**Point defects in crystals that contain sulfur: maximum shift of a host atom and defect formation energy from calculation**

Listed here are 10 point defects in crystals that contain sulfur together with their maximum shift of a host atom and defect formation energy, which were obtained from PET-MAD-S 1.6 calculations in UPET 0.3.1.

| crystal | crystal structure | defect | max. shift of a host atom (Å) | defect formation energy (eV) |
|---|---|---|---|---|
| Cd2SeS | P-4m2 | S vacancy, cell of 31 atoms | 0.64 | 3.1 |
| CdZnS2 | R3m | Cd interstitial, cell of 29 atoms | 2.84 | 2.8 |
| Ga2TeS2 | I4_1md | S vacancy, cell of 39 atoms | 1.11 | 2.7 |
| Zn2Cd2SeS3 | Pm | S vacancy (site 3 of 3), cell of 31 atoms | 0.69 | 2.5 |
| CdHgSeS | Pmm2 | S-on-Hg antisite, cell of 32 atoms | 1.06 | 2.0 |
| ZnS | zinc blende | S vacancy, cell of 31 atoms | 0.36 | 1.9 |
| Pt2SnSe3S3 | – | S vacancy (site 3 of 3), sheet, cell of 26 atoms | 0.25 | 1.9 |
| In2CuAgS4 | P-4m2 | In-on-Cu antisite, cell of 32 atoms | 0.19 | 1.4 |
| Cs4Au6S5 | P31m | Cs interstitial, cell of 31 atoms | 1.40 | -0.3 |
| ZrSn3S8 | R-3m | Zr interstitial, cell of 25 atoms | 3.55 | -4.0 |

No clear relation between the maximum shift of a host atom and the defect formation energy is apparent in this table. On average, crystals that contain cadmium (4 of them) show a defect formation energy of 2.6 eV, and the others one of 0.6 eV. At the upper end of the range of defect formation energy lies the S vacancy in Cd2SeS with 3.1 eV, and at the lower end the Zr interstitial in ZrSn3S8 with -4.0 eV. Only neutral defects are considered here, and the atoms involved are exchanged with the pure elements.